Using CP2K with LDA, the band gaps were calculated for 9 crystals that contain zinc, and the results are collected in the table below. The crystal structures used here had been relaxed beforehand with a different method, PBEsol. The column with the mean atomic mass follows from the formula alone and is not a calculated result.

| crystal | structure | band gap (eV) | mean atomic mass (u) |
|---|---|---|---|
| MgZn2S3 | C222_1 | 2.2 | 41.9 |
| TiZn2 | cubic Laves | 0.0 | 59.5 |
| ZnCd3Hg2O6 | Cm | 0.0 | 75.0 |
| KZnBi | P4/nmm | 0.0 | 104.5 |
| Rb2CaZnF6 | P4/mmm | 4.5 | 39.0 |
| MgZn3O4 | Cm | 1.2 | 35.6 |
| Zn2HgTe3 | P3m1 | 0.3 | 119.0 |
| Zn5PbS6 | P3m1 | 0.4 | 60.5 |
| MgZnGeSnO6 | R3 | 2.2 | 37.7 |

When the crystals are compared, those with a higher mean atomic mass usually show a smaller band gap, though there may be exceptions. An exception is Rb2CaZnF6: its mean atomic mass is higher than that of MgZn3O4 (39.0 u against 35.6 u), yet its band gap is larger (4.5 eV against 1.2 eV).